Crystals of space group Fm-3m that contain oxygen: lattice parameter a, formation energy and density

The lattice parameter a, formation energy and density given here for 15 crystals of space group Fm-3m that contain oxygen are computed values. They come from MACE-MPA-0 calculations carried out with MACE. The mean atomic mass in the table comes from the formula alone. No calculation was needed for it.

| crystal | a (Å) | mean atomic mass (u) | formation energy (eV/atom) | density (g/cm³) |
|---|---|---|---|---|
| Mg2ZrTiO6 | 7.9763 | 28 | -2.60 | 3.7 |
| Ca2AlRuO6 | 7.6621 | 30 | -2.42 | 4.5 |
| Ca2ZrPbO6 | 8.4160 | 47 | -2.43 | 5.3 |
| SrTi2SnO6 | 7.8905 | 40 | -2.83 | 5.4 |
| Sr2ZrGeO6 | 8.0136 | 44 | -2.91 | 5.6 |
| Ba2ScNbO6 | 8.3272 | 51 | -3.22 | 5.8 |
| KZr2BiO6 | 8.3520 | 53 | -2.53 | 6.0 |
| Ba2ScRuO6 | 8.2302 | 52 | -2.59 | 6.2 |
| La2TiZnO6 | 7.9158 | 49 | -3.02 | 6.5 |
| Sr2HfSiO6 | 7.7871 | 48 | -3.27 | 6.7 |
| Ba2TiPbO6 | 8.3642 | 63 | -2.52 | 7.1 |
| Ba2CdOsO6 | 8.4716 | 67 | -1.97 | 7.4 |
| SrEu2IrO6 | 8.4984 | 68 | -2.09 | 7.4 |
| SrIrPb2O6 | 8.5868 | 79 | -1.35 | 8.3 |
| ZrRuPb2O6 | 8.1938 | 70 | -1.85 | 8.5 |

In this table, mean atomic mass and lattice parameter a mostly rise together. A few crystals may depart from this. ZrRuPb2O6 and Ca2ZrPbO6 run against this trend. ZrRuPb2O6 has the higher mean atomic mass (70 u against 47 u). Yet its lattice parameter a is smaller, at 8.1938 Å against 8.4160 Å.